### Computed gap between filled and empty levels and defect formation energy for a set of point defects in crystals that contain aluminium

Calculations with PBE in SIESTA supply the gap between filled and empty levels and defect formation energy of the 17 point defects in crystals that contain aluminium gathered in the following table.

| crystal | crystal structure | defect | gap between filled and empty levels (eV) | defect formation energy (eV) |
|---|---|---|---|---|
| Al2SiO5 | Pnnm | O vacancy (site 1 of 4), cell of 31 atoms | 4.15 | 5.8 |
| AlGa2In3As6 | Cm | O interstitial, cell of 37 atoms | 0.04 | −1.5 |
| Al3InN4 | P3m1 | O interstitial, cell of 33 atoms | 1.48 | 0.9 |
| Al2PN | P3m1 | P-on-Al antisite (4-fold site), cell of 36 atoms | 0.00 | 2.5 |
| AlGa5N6 | P31m | Ga vacancy (site 2 of 2), cell of 35 atoms | 0.11 | 7.0 |
| BaAl4PbTe8 | P422 | Te vacancy, cell of 27 atoms | 1.32 | 2.4 |
| ScAlGaN3 | P3m1 | Ga-on-Al antisite, cell of 24 atoms | 1.29 | 2.4 |
| AlSb | Cmc2_1 | Al vacancy, −1% biaxial strain in the (10-10) plane, cell of 31 atoms | 0.00 | 2.2 |
| AlBN2 | P-4m2 | Al-on-B antisite, cell of 32 atoms | 3.06 | −0.9 |
| Y2ScAlN4 | R-3m | N vacancy (next to 3 Sc and 3 Y), cell of 31 atoms | 0.00 | 4.0 |
| Al5GaIn2N8 | P3m1 | In-on-Al antisite (site 5 of 5), cell of 48 atoms | 1.06 | 3.1 |
| ScAlO3 | R3c | Sc vacancy, cell of 39 atoms | 0.00 | 12.7 |
| ScAl2GaO6 | R3 | Ga-on-Al antisite (site 1 of 2), cell of 40 atoms | 3.99 | 3.1 |
| AlInP2 | P-4m2 | Cu interstitial, cell of 33 atoms | 0.00 | 1.9 |
| Li2VAlO4 | P2/m | V vacancy, cell of 31 atoms | 0.00 | 2.7 |
| ScAl2InN4 | R3m | In-on-Sc antisite, cell of 32 atoms | 1.73 | 5.1 |
| Al3Ga2InN6 | P3m1 | Al-on-In antisite, cell of 48 atoms | 1.85 | −3.8 |

At the top of the range in defect formation energy stands the Sc vacancy in ScAlO3 with 12.7 eV, while the Al-on-In antisite in Al3Ga2InN6, with −3.8 eV, sits at the bottom. Here the defect formation energy and the gap between filled and empty levels appear to vary independently of each other. Averaged over the 4 crystals that contain oxygen, the defect formation energy comes to 6.1 eV, while the others average 1.9 eV. Here the defects carry no charge, and their energies assume exchange of atoms with the pure elements.